## A table of crystals that contain aluminium with their volume per atom, Young's modulus and bulk modulus

We calculated the volume per atom, Young's modulus and bulk modulus for 15 crystals that contain aluminium with PET-MAD-S 1.6+D3(BJ) in UPET. The results are given in the table.

```
crystal	structure	volume per atom (Å³)	Young's modulus (GPa)	bulk modulus (GPa)
AlPSe2S2	P-4	25.82	25.5	18.4
AlIn7Te8	Cm	34.86	34.0	24.5
ZnAl2P2I2	Fmm2	26.92	39.7	24.5
Al3GaIn4Sb8	I-4m2	31.55	58.9	47.4
AlGa2Sb3	P3m1	28.63	69.9	52.0
Al3InSbAsP2	Pmm2	24.11	88.7	66.2
AlGa3In2As5P	P1	23.75	91.9	65.2
Al3SbAsP	Cm	23.70	93.4	66.0
Al4SbAs2P	Amm2	23.50	94.2	66.5
Al2In2BAs5	Cm	22.42	99.9	70.2
AlAs	wurtzite	22.61	100.9	71.4
Al3GaAs3P	R3m	21.94	105.2	72.5
Al5As3P2	Imm2	21.62	108.6	73.9
Al2CS	P3m1	15.16	163.2	99.7
Al2B3As4P	Cm	16.32	179.2	101.7
```

When the crystals were compared by volume per atom and by Young's modulus, a larger volume per atom was mostly matched by a lower Young's modulus. One exception was Al3GaIn4Sb8. Its volume per atom of 31.55 Å³ was larger than the 25.82 Å³ of AlPSe2S2, but its Young's modulus of 58.9 GPa was higher than the 25.5 GPa of AlPSe2S2. Reading down the column, we found the largest volume per atom for AlIn7Te8 (34.86 Å³) and the smallest volume per atom for Al2CS (15.16 Å³).